# Calculated elastic constant C12, elastic constant C44 and volume per atom of crystals of four elements

The following table contains 6 crystals of four elements. For each, the elastic constant C12, elastic constant C44 and volume per atom were computed with r2SCAN+rVV10 in the unnamed plane-wave code.

| crystal | C12 (GPa) | C44 (GPa) | volume per atom (Å³) |
|---|---|---|---|
| ZrTiPb2O6 (P4/mmm) | 137.0 | 85.1 | 13.15 |
| Mg2ZrTiO6 (P4/mmm) | 172.7 | 58.3 | 12.26 |
| MgZnSn2O6 (R3) | 146.7 | 57.1 | 11.25 |
| Sr2CuTeO6 (I4/m) | 90.4 | 47.3 | 12.41 |
| Pb3TeSeS (P3m1) | 27.5 | 47.1 | 29.62 |
| CdSn2Se2S (P3m1) | 44.8 | 29.6 | 24.59 |

The largest volume per atom in the table belongs to Pb3TeSeS (29.62 Å³), the smallest to MgZnSn2O6 (11.25 Å³). Crystals with a higher elastic constant C12 tend to have a smaller volume per atom, although the relation is not strict. The tendency does not hold for ZrTiPb2O6 and Sr2CuTeO6: with 137.0 GPa the elastic constant C12 of ZrTiPb2O6 is higher than the 90.4 GPa of Sr2CuTeO6, while the volume per atom of ZrTiPb2O6, 13.15 Å³, is larger than that of Sr2CuTeO6, 12.41 Å³.